Computed volume per atom and density across crystals of space group Fmm2

The table lists the volume per atom and density of 16 crystals of space group Fmm2, calculated with PBE in VASP. The column of mean atomic mass follows from composition alone.

| crystal | volume per atom (Å³) | density (g/cm³) | mean atomic mass (u) |
|---|---|---|---|
| SiC | 16.25 | 2.05 | 20 |
| ScAl7N8 | 10.40 | 3.45 | 22 |
| Mg2C3 | 11.10 | 2.53 | 17 |
| Rh3Os5 | 14.18 | 18.44 | 157 |
| Pb4Te3Se | 34.59 | 7.74 | 161 |
| I | 59.58 | 3.54 | 127 |
| SnPb3S4 | 26.89 | 6.71 | 109 |
| GdN | 15.54 | 9.15 | 86 |
| BeCdO2 | 17.57 | 3.62 | 38 |
| Y3AlN4 | 13.84 | 5.25 | 44 |
| SiSbSe | 35.31 | 3.59 | 76 |
| RuSi6 | 14.88 | 4.30 | 39 |
| GeSb2Te4 | 34.16 | 5.74 | 118 |
| RbTlS | 52.97 | 3.36 | 107 |
| Pt | 19.23 | 16.84 | 195 |
| PrScO | 20.88 | 5.35 | 67 |

Rh3Os5 shows the highest density, 18.44 g/cm³, while SiC shows the lowest density, 2.05 g/cm³. Crystals with a higher density tend to have a higher mean atomic mass. RuSi6 and RbTlS run against this tendency: RuSi6 has the higher density (4.30 g/cm³ against 3.36 g/cm³), yet its mean atomic mass is lower (39 u against 107 u). The volume per atom of RbTlS is 52.97 Å³, against 14.88 Å³ for RuSi6. This is why RbTlS is less dense than RuSi6 even though its mean atomic mass is higher.